# Calculated volume per atom, maximum zone-centre phonon frequency without LO shift and band gap of crystals that contain aluminium

The following values are calculated, not measured: volume per atom, maximum zone-centre phonon frequency without LO shift and band gap for 10 crystals that contain aluminium, obtained with r2SCAN in VASP. The mean atomic mass is not a result of the calculations. It follows directly from the formula.

```
crystal,volume per atom (Å³),"max. phonon at Γ, no LO shift (cm⁻¹)",mean atomic mass (u),band gap (eV)
Al2CuRu (P4/mmm),13.1,421,54.6,0.000
Al3Rh (P4/mmm),14.9,322,46.0,0.000
AlW (WC type),15.4,380,105.4,0.000
AlNi3C (Pm-3m),10.5,659,43.0,0.000
ScAlAu (half-Heusler),20.9,253,89.6,0.000
Sc4AlN5 (I4/mmm),10.9,795,27.7,0.438
Y2ScAlN4 (Cmmm),12.7,680,38.2,0.831
ScAlIn2N4 (P3m1),14.0,745,44.7,1.336
Al4C3 (R-3m),11.4,886,20.6,1.689
YAlO3 (R-3c),10.1,783,32.8,5.664
```

ScAlAu shows the lowest maximum zone-centre phonon frequency without LO shift (253 cm⁻¹), and Al4C3 the highest (886 cm⁻¹). The mean atomic mass and the maximum zone-centre phonon frequency without LO shift broadly move in opposite directions. Crystals with a higher mean atomic mass mostly have a lower maximum zone-centre phonon frequency without LO shift.

An exception is Al2CuRu: its mean atomic mass (54.6 u) is higher than that of Al3Rh (46.0 u), yet its maximum zone-centre phonon frequency without LO shift (421 cm⁻¹) is higher than that of Al3Rh (322 cm⁻¹). The 3 crystals that contain nitrogen have a mean maximum zone-centre phonon frequency without LO shift of 740 cm⁻¹, against 529 cm⁻¹ for the others.